**Computed band gap, elastic constant C11, elastic constant C44 and lattice parameter a, crystals of space group Fd-3m that contain nitrogen**

Given: the band gap, elastic constant C11, elastic constant C44 and lattice parameter a of 6 crystals of space group Fd-3m that contain nitrogen, as calculated with PBEsol in VASP 6.6.1.

| crystal | band gap (eV) | C11 (GPa) | C44 (GPa) | a (Å) |
|---|---|---|---|---|
| Ni3N4 | 0.0 | 341.4 | 91.6 | 7.8860 |
| Fe3N4 | 0.0 | 441.0 | 102.0 | 7.8578 |
| Zr3N4 | 0.5 | 298.4 | 104.3 | 9.0874 |
| Hf3N4 | 0.8 | 331.3 | 116.2 | 8.9840 |
| Sn3N4 | 0.5 | 263.6 | 129.6 | 9.0443 |
| Si3N4 | 3.3 | 537.3 | 332.1 | 7.7465 |

Where the elastic constant C44 is higher, the band gap tends to be larger as well. Sn3N4 breaks this tendency: its elastic constant C44 is higher than that of Hf3N4 (129.6 GPa against 116.2 GPa), yet its band gap is smaller (0.5 eV against 0.8 eV).